Computed mean nearest-neighbour distance and band gap for sheets that contain bismuth

Listed below are the mean nearest-neighbour distance and band gap of 15 sheets that contain bismuth, as calculated with LDA using VASP 6.6.1.

```
crystal                             form  mean nearest-neighbour distance (Å)  band gap (eV)
Bi2TeI2                     single layer                                 3.17           0.00
Bi2Te3     parallel, Te over a deeper Te                                 3.08           0.47
Bi2Te2S                         3 layers                                 2.98           0.34
GeBiSbTe4                   single layer                                 2.96           0.35
Bi3Se4                      single layer                                 2.87           0.00
GeBi2Se4                    single layer                                 2.79           0.00
GeBiSbSe4                   single layer                                 2.76           0.00
InBiSe3                     single layer                                 2.74           0.00
Bi3P4                       single layer                                 2.73           0.00
FeBi2Se4                    single layer                                 2.71           0.00
GeBi2S4                     single layer                                 2.67           0.00
Bi3O4                       single layer                                 2.34           0.00
Bi3N4                       single layer                                 2.29           0.00
VBiC2                       single layer                                 2.01           0.74
V3Bi2PC6                    single layer                                 1.93           0.48
```

Within this set, the band gaps and mean nearest-neighbour distances show no evident correlation. With 3.17 Å, Bi2TeI2 has the largest mean nearest-neighbour distance of all crystals in the table, whereas the mean nearest-neighbour distance of V3Bi2PC6 is smallest, at 1.93 Å.